# Calculated elastic constant C13, longitudinal speed of sound and transverse speed of sound for crystals of three elements

All values of elastic constant C13, longitudinal speed of sound and transverse speed of sound in this table come from PET-OMAD-S calculations performed with UPET on 15 crystals of three elements.

| crystal | C13 (GPa) | longitudinal speed of sound (km/s) | transverse speed of sound (km/s) |
|---|---|---|---|
| AgHF2 (R-3m) | 49.49 | 3.499 | 0.93 |
| Cu2HgI4 (I-42m) | 13.51 | 2.172 | 1.16 |
| Cd3HgTe4 (P-4m2) | 35.34 | 2.992 | 1.40 |
| TlBiSe2 (R-3m) | 30.70 | 2.795 | 1.51 |
| Mg3ZnSe4 (P3m1) | 35.61 | 4.276 | 1.97 |
| Zn2CdO3 (P3m1) | 94.99 | 5.146 | 2.18 |
| HfTaN (P4/nmm) | 120.31 | 4.341 | 2.21 |
| BaGeF6 (R-3m) | 27.92 | 4.237 | 2.26 |
| TaW6Mo (R-3m) | 201.25 | 4.828 | 2.46 |
| Ta2SiC (P4/mmm) | 96.23 | 5.302 | 2.73 |
| Hf3Ge3N8 (R-3m) | 115.66 | 6.554 | 3.73 |
| V2WP3 (P-62c) | 156.90 | 6.925 | 4.10 |
| Ti3Al3C5 (P6_3/mmc) | 91.79 | 9.915 | 6.00 |
| Sc3AlN4 (I4/mmm) | 120.23 | 10.026 | 6.16 |
| Al5GaN6 (P4/mmm) | 169.37 | 10.543 | 6.54 |

Among these crystals, TaW6Mo has the highest elastic constant C13, 201.25 GPa, and Cu2HgI4 the lowest elastic constant C13, 13.51 GPa. In most cases, a higher longitudinal speed of sound goes together with a higher elastic constant C13. Compared with HfTaN, Ti3Al3C5 has a higher longitudinal speed of sound (9.915 km/s vs. 4.341 km/s) and still a lower elastic constant C13 (91.79 GPa vs. 120.31 GPa), contrary to the trend. A mean elastic constant C13 of 139.26 GPa is found for the 3 entries that contain tantalum, while the remaining entries give 78.46 GPa.